### Calculated degree of spin polarisation near the Fermi level, net spin moment per atom and density of crystals that contain nickel

The table lists the degree of spin polarisation near the Fermi level, net spin moment per atom and density of 8 crystals that contain nickel, calculated with r2SCAN in VASP 6.6.1.

```
crystal	degree of spin polarisation (%)	net moment per atom (μB)	density (g/cm³)
Zn2Ni5Cu (I4/mmm)	55.45	0.223	9.065
LaNi5 (P6/mmm)	57.59	0.294	8.559
CoNiMo2 (P3m1)	13.77	0.390	9.568
NiO (CsCl type)	100.00	1.000	7.151
FeNi2Pd (R3m)	70.80	1.201	9.500
MnNiRhPb (F-43m)	45.71	1.249	11.341
MnNi2Hg (Heusler)	8.42	1.275	11.192
FeCoNi2 (P-3m1)	70.55	1.521	8.852
```

At 11.341 g/cm³, the density of MnNiRhPb is the highest in the table. That of NiO, 7.151 g/cm³, is the lowest. Crystals with a higher degree of spin polarisation near the Fermi level mostly have a lower density. The tendency does not hold for FeNi2Pd and LaNi5. Although FeNi2Pd has the higher degree of spin polarisation near the Fermi level of the two (70.80 %, 57.59 %), its density of 9.500 g/cm³ is higher than the 8.559 g/cm³ of LaNi5.